# Calculated density of states near the Fermi level, volume per atom and Fermi velocity for crystals that contain molybdenum

8 crystals that contain molybdenum with their density of states near the Fermi level, volume per atom and Fermi velocity, calculated with LDA in VASP 6.6.1.

```
crystal  structure  DOS within 0.2 eV of the Fermi level (states/eV per atom)  volume per atom (Å³)  mean Fermi velocity (×10⁵ m/s)
Ta3Mo       P4/mmm                                                       1.10                 16.68                             5.6
WMo      CsCl type                                                       0.53                 15.31                             6.6
TiMo3       P4/mmm                                                       0.66                 14.98                             6.2
Pt2WMo      P4/mmm                                                       0.84                 14.80                             4.3
ZrMoC2        R-3m                                                       0.32                 11.10                             5.1
TaMoC2       P-6m2                                                       0.49                 10.59                             3.7
MoH       P4_2/mmc                                                       0.53                  9.14                             5.2
MoB2        P6/mmm                                                       0.47                  8.51                             6.7
```

Ta3Mo tops the table in volume per atom with 16.68 Å³, and MoB2 comes last with 8.51 Å³. On the whole, the higher the density of states near the Fermi level, the larger the volume per atom. An exception is Pt2WMo: its density of states near the Fermi level is higher than that of WMo (0.84 states/eV per atom against 0.53 states/eV per atom), yet its volume per atom is smaller (14.80 Å³ against 15.31 Å³).